## Calculated formation energy and mean nearest-neighbour distance of crystals of space group R-3m that contain carbon

Here you find 14 crystals of space group R-3m that contain carbon with their formation energy and mean nearest-neighbour distance, each calculated with SevenNet-l3i5 in SevenNet.

| crystal | formation energy (eV/atom) | mean nearest-neighbour distance (Å) |
|---|---|---|
| TaWC2 | -0.214 | 2.21 |
| ZrNbC2 | -0.729 | 2.29 |
| Ta4MoC5 | -0.491 | 2.23 |
| TaVC2 | -0.532 | 2.15 |
| HfTaC2 | -0.872 | 2.27 |
| Ti5Al2C3 | -0.811 | 2.26 |
| Hf4TaC5 | -0.953 | 2.30 |
| HfMoC2 | -0.508 | 2.24 |
| Hf2Ta3C5 | -0.824 | 2.26 |
| TaCrC2 | -0.225 | 2.12 |
| Li6SeC | -0.267 | 2.27 |
| Ta4VC5 | -0.588 | 2.20 |
| TaMoC2 | -0.264 | 2.22 |
| Al4C | 0.325 | 2.12 |

Take the series TaCrC2 2.12 Å, TaMoC2 2.22 Å, TaWC2 2.21 Å: one element moves down its group, and the mean nearest-neighbour distance shows no uniform rise or fall. In general, a larger mean nearest-neighbour distance goes with a lower formation energy in this table. Compare Li6SeC and Ta4VC5: the mean nearest-neighbour distance is 2.27 Å for Li6SeC and 2.20 Å for Ta4VC5, while the formation energy is -0.267 eV/atom and -0.588 eV/atom. So Li6SeC has the larger mean nearest-neighbour distance but a higher formation energy.